Calculated effective electron mass and minimum direct gap of crystals that contain nitrogen

Listed here are 15 crystals that contain nitrogen together with their effective electron mass and minimum direct gap, which were computed with PBE using Quantum ESPRESSO.

| crystal | electron mass (mₑ) | minimum direct gap (eV) |
|---|---|---|
| ScGaInN3 (P2_1/m) | 0.173 | 1.5 |
| AlGaInN3 (Cc) | 0.176 | 1.6 |
| Mg2GeSnN4 (Pc) | 0.196 | 1.7 |
| Si2PbN4 (Cc) | 0.239 | 1.0 |
| Y3GaN4 (P-43m) | 0.264 | 0.4 |
| Y3Sc3GaN7 (R3m) | 0.277 | 1.0 |
| Si2Ge3SnN8 (Pm) | 0.299 | 2.1 |
| Y2Sc4InN7 (R3m) | 0.326 | 1.0 |
| YAl2BN4 (P3m1) | 0.379 | 2.1 |
| Y2ScInN4 (R3m) | 0.388 | 1.5 |
| HfSi4GeN8 (I-4) | 0.470 | 2.4 |
| Al2BAsN4 (Pm) | 0.939 | 2.4 |
| Zr2N2O (P1) | 1.008 | 2.0 |
| KNO3 (R3m) | 2.580 | 3.0 |
| TaNbAl2N4O2 (P1) | 3.033 | 2.9 |

The minimum direct gap is largest for KNO3, at 3.0 eV, and smallest for Y3GaN4, at 0.4 eV. In general, a larger minimum direct gap goes along with a larger effective electron mass in this set. This is not without exceptions. Mg2GeSnN4, whose minimum direct gap of 1.7 eV is larger than that of Y2Sc4InN7 (1.0 eV), has an effective electron mass of 0.196 mₑ, which is smaller than the 0.326 mₑ of Y2Sc4InN7. A further exception concerns ScGaInN3 and Y3GaN4: ScGaInN3 has the larger minimum direct gap of the two, 1.5 eV against 0.4 eV, yet its effective electron mass is smaller than that of Y3GaN4, with 0.173 mₑ compared with 0.264 mₑ. A mean minimum direct gap of 2.6 eV is found for the 3 crystals that contain oxygen, against 1.6 eV for all other entries.